Below are the substitution energy and density of states near the Fermi level of 13 point defects in crystals that contain aluminium. They were calculated, not measured. The method was PBEsol, and the program was GPAW.

| crystal | crystal structure | defect | substitution energy (eV) | DOS within 0.4 eV of the Fermi level (states/eV per atom) |
|---|---|---|---|---|
| Nb3Al | Pm-3n | Hf-doped, cell of 32 atoms | 0.10 | 1.2 |
| AlPtMo6 | Pm-3 | Ge-doped, cell of 32 atoms | 0.02 | 0.6 |
| Ti2Al9W | P4/mmm | Ga-doped, cell of 24 atoms | -0.01 | 0.6 |
| Al2CoNi | P4/mmm | Ru-doped, cell of 32 atoms | -0.20 | 0.5 |
| AlMo3 | Pm-3n | Hg-doped, cell of 32 atoms | 2.24 | 0.5 |
| TiAl3 | I4/mmm | Ge-doped, cell of 36 atoms | -0.17 | 0.4 |
| Zr4Al2CN | P-3m1 | B-doped, cell of 32 atoms | 1.32 | 0.4 |
| Al4CuRu | R-3m | Si-doped, cell of 24 atoms | -0.13 | 0.4 |
| Li8AlGa3Rh4 | P-43m | Hg-doped, cell of 32 atoms | 0.86 | 0.3 |
| TaAl5CuMo | P4/mmm | Ge-doped, cell of 32 atoms | -0.14 | 0.3 |
| Al3InC3 | P-6m2 | Pb-doped, cell of 28 atoms | 0.57 | 0.3 |
| ZrAl3 | I4/mmm | Ge-doped, cell of 32 atoms | 0.04 | 0.3 |
| Al10WMo | P312 | Si-doped, cell of 48 atoms | 0.07 | 0.2 |

Hg-doped AlMo3 has the highest substitution energy of the table, 2.24 eV. Ru-doped Al2CoNi has the lowest, -0.20 eV. The density of states near the Fermi level and the substitution energy show no clear relation in this table.